This table lists the maximum shift of a host atom, density of states near the Fermi level, outward shift of the neighbours and defect formation energy of 13 point defects in crystals that contain ruthenium. We calculate all values with r2SCAN in the unnamed code.

\begin{tabular}{lrrrrrr}
\hline
crystal & crystal structure & defect & max. shift of a host atom (Å) & DOS within 0.4 eV of the Fermi level (states/eV per atom) & mean outward shift of neighbours (Å) & defect formation energy (eV) \\
\hline
NiRu & R-3m & Ni vacancy, cell of 31 atoms & 0.0 & 1.299 & -0.011 & 1.813 \\
RuMo & WC type & Mo-on-Ru antisite, +1.2\% biaxial strain in the (0001) plane, cell of 36 atoms & 0.0 & 0.948 & 0.022 & 1.045 \\
RhRu11 & Amm2 & Ru vacancy (site 7 of 8), cell of 35 atoms & 0.0 & 0.858 & -0.003 & 2.790 \\
YAlRu3Si & P-6m2 & Ru-on-Al antisite, cell of 36 atoms & 0.0 & 0.887 & -0.004 & 2.210 \\
RuW & WC type & W-on-Ru antisite, cell of 36 atoms & 0.0 & 0.881 & 0.027 & 0.916 \\
CoRuMo2 & P4/mmm & Ru-on-Mo antisite, cell of 32 atoms & 0.1 & 0.872 & -0.026 & -0.072 \\
PtRu3 & Imm2 & Ru vacancy (next to 3 Pt and 9 Ru), cell of 35 atoms & 0.1 & 1.062 & -0.013 & 1.690 \\
Al6Co3NiRu2 & Pmmm & Al vacancy (next to 6 Al, 4 Co and 4 Ru), cell of 23 atoms & 0.1 & 0.592 & -0.026 & 4.410 \\
Mg2Ga3Ru & R-3m & Ga-on-Ru antisite, cell of 24 atoms & 0.1 & 0.311 & 0.023 & 2.122 \\
NiPd2RuGe2 & P-4m2 & Ru-on-Ni antisite, cell of 24 atoms & 0.1 & 0.746 & 0.074 & 1.307 \\
ThRu2Ge2 & I4/mmm & Ru vacancy, cell of 24 atoms & 0.2 & 0.492 & -0.192 & 1.490 \\
Ni3RuSi8 & Pm-3m & Ni vacancy, cell of 23 atoms & 0.3 & 0.221 & -0.001 & 2.464 \\
RuBi6O12 & R-3 & O vacancy (next to 2 Bi), cell of 37 atoms & 0.3 & 0.033 & 0.213 & 0.814 \\
\hline
\end{tabular}

At 1.299 states/eV per atom, the density of states near the Fermi level of the Ni vacancy in NiRu is the highest in the table. The O vacancy in RuBi6O12 sits at the other end with 0.033 states/eV per atom. A larger maximum shift of a host atom generally goes with a lower density of states near the Fermi level in this table. The Ru vacancy in PtRu3 breaks the pattern relative to the Ru vacancy in RhRu11. Its maximum shift of a host atom is larger (0.1 Å against 0.0 Å), while its density of states near the Fermi level is higher (1.062 states/eV per atom against 0.858 states/eV per atom). Each defect energy describes a neutral defect whose atoms come from or go to the pure elements.